For 6 sheets that contain zirconium, the band gap, effective electron mass and effective hole mass were calculated with rev-vdW-DF2 using VASP 6.6.1, and the values are given below.

```
crystal            form  band gap (eV)  electron mass (mₑ)  hole mass (mₑ)
ZrPtSe2S2  single layer            0.6                0.41           0.700
ZrNCl      single layer            1.9                0.58           2.992
ZrS2           3 layers            1.0                0.50           0.271
ZrHfSn2S8      2 layers            1.2                0.67           0.424
ZrSnF6         2 layers            4.1                0.92           2.295
Zr2Se3S        2 layers            0.4                0.40           0.191
```

Of all entries, ZrSnF6 has the largest effective electron mass, at 0.92 mₑ, while Zr2Se3S has the smallest, at 0.40 mₑ. Where the band gap is larger, the effective electron mass is mostly larger too. This tendency is not followed by ZrNCl and ZrHfSn2S8. Although ZrNCl has the larger band gap (1.9 eV, compared with 1.2 eV for ZrHfSn2S8), its effective electron mass of 0.58 mₑ is smaller than the 0.67 mₑ of ZrHfSn2S8.